# Calculated minimum optical phonon frequency, lattice parameter c and maximum zone-centre phonon frequency without LO shift of crystals of space group P-42m that contain antimony

In the table that follows, each of 6 crystals of space group P-42m that contain antimony is listed with its minimum optical phonon frequency, lattice parameter c and maximum zone-centre phonon frequency without LO shift, as calculated in UPET with PET-OMat-S.

| crystal | min. optical phonon at Γ (cm⁻¹) | c (Å) | max. phonon at Γ, no LO shift (cm⁻¹) |
|---|---|---|---|
| MgZn5Sb4 | -40.3 | 6.2508 | 217 |
| Mg3Cd3Sb4 | -31.6 | 6.6184 | 230 |
| Mg2CdCu3Sb4 | -27.2 | 6.4275 | 220 |
| In4SbAs2P | 49.0 | 6.2432 | 267 |
| Al4SbAs2P | 80.6 | 5.7984 | 380 |
| B4SbAs2P | 160.7 | 4.8651 | 753 |

The lattice parameter c is largest for Mg3Cd3Sb4, at 6.6184 Å, and smallest for B4SbAs2P, at 4.8651 Å. Broadly speaking, the crystals with a larger lattice parameter c are those with a lower minimum optical phonon frequency, though the link is a tendency rather than a rule. A case that runs against it is Mg3Cd3Sb4, whose lattice parameter c of 6.6184 Å exceeds the 6.2508 Å of MgZn5Sb4, while its minimum optical phonon frequency of -31.6 cm⁻¹ is higher than the value for MgZn5Sb4, -40.3 cm⁻¹. Averaging the lattice parameter c over the 3 crystals that contain phosphorus gives 5.6356 Å, compared with 6.4322 Å for the rest. Some of the phonon frequencies listed in the table are negative. These are imaginary frequencies written with a minus sign, and their presence means that the structure, as given, is not stable.